Crystals of three elements and their calculated band gap and effective hole mass

Calculations with GPAW 26.7.0 at the r2SCAN level supply the band gap and effective hole mass of the 14 crystals of three elements assembled in the table. The structures had been optimised beforehand with PBE+D3(BJ), a different method from that of the present calculations.

```
crystal,structure,band gap (eV),hole mass (mₑ)
TaAsCl8,P2,2.5,2.06
TaSbCl8,P2,2.2,1.86
LiScBr4,Cmmm,2.4,1.28
LiInBr4,Cmmm,2.0,1.19
PtSnS4,P3m1,0.9,1.06
MoTeSe,R3m,0.7,1.00
BiBrO,P4/nmm,2.5,0.97
MoSeS,P-3m1,0.7,0.84
CdHgBr4,P-4m2,2.2,0.81
W2Se3S,P3m1,0.9,0.74
WSeS,P-3m1,0.8,0.71
WSeS,R3m,0.9,0.67
Hf3Se2S4,P-3m1,0.4,0.27
Al3Ga5Te8,P3m1,0.6,0.27
```

Taken together, the entries show the band gap growing with the effective hole mass in most cases, so that a larger effective hole mass mostly goes with a larger band gap. One departure from the trend concerns PtSnS4 and CdHgBr4. Although the effective hole mass of PtSnS4 is larger, at 1.06 mₑ compared with 0.81 mₑ, its band gap is smaller, 0.9 eV against 2.2 eV. Averaged over the 6 crystals that contain selenium, the effective hole mass is 0.70 mₑ, while the other crystals average 1.19 mₑ.